Computed minimum direct gaps for a set of crystals of space group C2/m

Using PBE calculations run in CP2K, the minimum direct gaps were determined for 7 crystals of space group C2/m. The results are shown below. The geometries were taken from an earlier relaxation with PBEsol. Unlike the other columns, the mean atomic mass does not come from the calculations. It is fixed by the formula of each crystal.

```
crystal,minimum direct gap (eV),mean atomic mass (u)
Ba3Nb4Pb3S16,1.58,73.78
Sr3Nb4Pb3S16,1.67,68.04
Ta2O5,3.37,63.13
Ca3Nb4Pb3S16,1.56,62.55
Ce3ZrO8,2.14,53.30
Sc3In2N5,1.51,43.45
NbGaO4,3.80,37.77
```

Among all entries, the largest minimum direct gap is found for NbGaO4 and the smallest minimum direct gap for Sc3In2N5, with values of 3.80 eV and 1.51 eV respectively. No clear relation between the mean atomic mass and the minimum direct gap is apparent in this table.